## Computed values for crystals that contain hydrogen: density, mean nearest-neighbour distance and longitudinal speed of sound

Here is what I got for 7 crystals that contain hydrogen. The table lists their density, mean nearest-neighbour distance and longitudinal speed of sound, all calculated with SevenNet-l3i5 in SevenNet.

| crystal | density (g/cm³) | mean nearest-neighbour distance (Å) | longitudinal speed of sound (km/s) |
|---|---|---|---|
| La2HSeSF (P3m1) | 5.704 | 2.6244 | 4.7 |
| ZrH2 (I4/mmm) | 5.551 | 2.0916 | 5.4 |
| HgGeH6 (Fm-3m) | 5.005 | 1.6924 | 3.9 |
| BaHF (half-Heusler) | 4.308 | 2.7005 | 4.0 |
| NaSb3H2O9 (P-1) | 4.285 | 1.6732 | 3.5 |
| ZnGeH6 (R-3) | 2.901 | 1.6751 | 3.9 |
| CsKHCl (P4mm) | 2.539 | 2.9163 | 3.2 |

As a rough trend, the entries with a higher longitudinal speed of sound also have a higher density. It doesn't hold for every pair. For ZrH2 I get a longitudinal speed of sound of 5.4 km/s and a density of 5.551 g/cm³, for La2HSeSF a longitudinal speed of sound of 4.7 km/s and a density of 5.704 g/cm³, so ZrH2 has the higher longitudinal speed of sound but its density is lower. I get the highest longitudinal speed of sound for ZrH2, 5.4 km/s, and the lowest longitudinal speed of sound for CsKHCl, 3.2 km/s.